The ionisation energy, band gap and electron affinity of 13 films with (010) faces in this table come from LDA calculations in SIESTA 5.4.2. All geometries come from an earlier relaxation with PBEsol.

| crystal | crystal structure | film | ionisation energy (eV) | band gap (eV) | electron affinity (eV) |
|---|---|---|---|---|---|
| NaLiS2(010) | C2/m | 6.9 Å | 4.5 | 0.747 | 3.739 |
| NbAlO4(010) | Pnc2 | 4.6 Å | 8.9 | 3.808 | 5.092 |
| AlGaInN3(010) | Cm | 9.8 Å | 5.5 | 1.347 | 4.201 |
| Mg2SeS(010) | Pmmn | 5.3 Å | 5.4 | 2.367 | 3.065 |
| SiO2(010) | Cc | 4.4 Å | 8.6 | 5.526 | 3.112 |
| AlBN2(010) | Cm | 6.8 Å | 4.8 | 1.933 | 2.916 |
| TlBiCl4(010) | Cmmm | 5.1 Å | 6.7 | 2.246 | 4.406 |
| CsPbBr3(010) | Pnma | 4.5 Å | 6.3 | 3.816 | 2.485 |
| ZrHfO4(010) | P2_1/c | 9.7 Å | 7.8 | 3.931 | 3.832 |
| AgBi2S3Cl(010) | P2_1/m | 9.9 Å | 5.3 | 1.083 | 4.237 |
| HfTiO4(010) | Pc | 14.8 Å | 7.5 | 2.897 | 4.621 |
| Rb2CaHfSe4(010) | C2/m | 4.0 Å | 5.1 | 2.445 | 2.667 |
| SiGeN2O(010) | Cc | 8.5 Å | 6.8 | 2.345 | 4.425 |

A higher ionisation energy is mostly found in crystals whose band gap is larger. Compare Rb2CaHfSe4(010) and AlGaInN3(010): the band gap is larger for Rb2CaHfSe4(010) (2.445 eV, against 1.347 eV), but the ionisation energy is lower (5.1 eV, against 5.5 eV). Ionisation energy ranges from 4.5 eV for NaLiS2(010) to 8.9 eV for NbAlO4(010). NbAlO4(010) and CsPbBr3(010) match in band gap (3.808 eV against 3.816 eV) but not in ionisation energy (8.9 eV against 6.3 eV).